### On the density and lattice parameter c of crystals of the NiAs type

This section turns to 9 crystals of the NiAs type, whose density and lattice parameter c were computed with MACE-MPA-0 as implemented in MACE 0.3.16 and are listed in the table that follows.

```
crystal  density (g/cm³)  c (Å)
LaI                6.608   9.74
TmSb               8.140   7.41
SiSn               5.270   7.01
MnTe               6.335   6.26
NiSe               7.331   5.26
FeSb               8.338   5.15
FeSe               6.983   5.10
TiCu               5.554   4.74
NbCu               7.709   4.74
```

Within this set, FeSb has the highest density, at 8.338 g/cm³, whereas SiSn has the lowest density, at 5.270 g/cm³. The lattice parameter c offers little guidance as to the density here, since the two show no clear connection across the table.